## Results for crystals that contain zinc: formation energy and volume per atom

Calculations with PBE in VASP 6.6.1 gave the formation energy and volume per atom of the 9 crystals that contain zinc shown below. Mean atomic mass is determined by the formula and was not calculated.

| crystal | formation energy (eV/atom) | volume per atom (Å³) | mean atomic mass (u) |
|---|---|---|---|
| MgZnCd2Te4 (Aem2) | -0.554 | 34.01 | 103.1 |
| Mn2ZnSe4 (spinel) | -0.499 | 21.80 | 70.2 |
| ZnSnSeC (I2_12_12_1) | 0.261 | 20.00 | 68.8 |
| BaZn3Pb2O6 (C2) | -1.442 | 16.64 | 70.3 |
| Dy6Zn4Ni13 (Im-3m) | -0.464 | 15.50 | 86.9 |
| Li2ZnSiGeO6 (P2) | -2.068 | 13.72 | 25.1 |
| Mn3Zn2Al (P4/mmm) | -0.060 | 13.45 | 53.8 |
| ZnCdW2O8 (P2) | -1.887 | 12.34 | 56.1 |
| MgZnB4C4 (P2/m) | -0.016 | 9.38 | 18.1 |

Where the mean atomic mass is higher, the volume per atom is mostly larger too. Compare Dy6Zn4Ni13 and Mn2ZnSe4. The mean atomic mass is higher for Dy6Zn4Ni13 (86.9 u) than for Mn2ZnSe4 (70.2 u), while the volume per atom is smaller for Dy6Zn4Ni13 (15.50 Å³) than for Mn2ZnSe4 (21.80 Å³).